I used VASP with SCAN to calculate the minimum direct gaps of 16 crystals of four elements, and the table lists the results. Before these calculations, I relaxed the crystal structures with PBEsol. The mean atomic mass is fixed by the formula of each crystal and is therefore not a calculated result.

| crystal | structure | minimum direct gap (eV) | mean atomic mass (u) |
|---|---|---|---|
| MgSc4ZnO8 | F-43m | 4.210 | 28.39 |
| SrCaZr2O6 | P4/mmm | 4.208 | 40.61 |
| BaSrZr2O6 | Pmm2 | 4.097 | 50.34 |
| Rb2TaNbO6 | Pm | 2.864 | 54.08 |
| SrCaTi2O6 | I-42m | 2.697 | 31.94 |
| BaTi2PbO6 | P4mm | 2.512 | 53.63 |
| Al2GaInS6 | R3 | 2.368 | 43.09 |
| YAlB2N4 | R3m | 2.236 | 24.19 |
| RbNaLi2O2 | Pmn2_1 | 2.049 | 25.72 |
| Al2Ga2InP5 | Imm2 | 1.719 | 46.31 |
| Zr2HfGeO8 | Pmm2 | 1.512 | 46.80 |
| LiAgP2Se6 | C2 | 1.140 | 65.06 |
| Sc3Al3InN7 | I4mm | 0.768 | 30.62 |
| CuBiTeSe | R3m | 0.747 | 119.77 |
| SiGePb2O8 | Pm | 0.411 | 53.59 |
| Na2ZnGeO4 | Pmm2 | 0.213 | 31.00 |

Among these crystals, the minimum direct gap reaches its maximum of 4.210 eV for MgSc4ZnO8 and its minimum of 0.213 eV for Na2ZnGeO4. In this table, the minimum direct gap and the mean atomic mass show no clear relation to each other. Crystals that contain strontium, of which there are 3, average 3.667 eV in minimum direct gap, while the others average 1.750 eV.